We calculated the work function and surface energy of 6 films with (0001) faces with PBE, using ABINIT 10.8.3. The results are listed below.

| crystal | crystal structure | film | work function (eV) | surface energy (J/m²) |
|---|---|---|---|---|
| Ru(0001) | hcp | 12.9 Å | 5.022 | 2.617 |
| Ag(0001) | hcp | 7.2 Å | 4.588 | 0.767 |
| Te(0001) | P3_121 | 8.0 Å | 4.555 | 0.562 |
| Al(0001) | hcp | 4.7 Å | 4.176 | 0.756 |
| LiAg2(0001) | P-3m1 | 20.5 Å | 3.976 | 0.560 |
| Pb(0001) | hcp | 5.8 Å | 3.661 | 0.197 |

Of all entries, Ru(0001) has the highest surface energy (2.617 J/m²) and Pb(0001) the lowest surface energy (0.197 J/m²). The work function and the surface energy tend to rise together: a larger work function usually comes with a higher surface energy. Te(0001) and Al(0001) go against this tendency. Te(0001) has the larger work function (4.555 eV against 4.176 eV), yet its surface energy is lower: 0.562 J/m² against 0.756 J/m².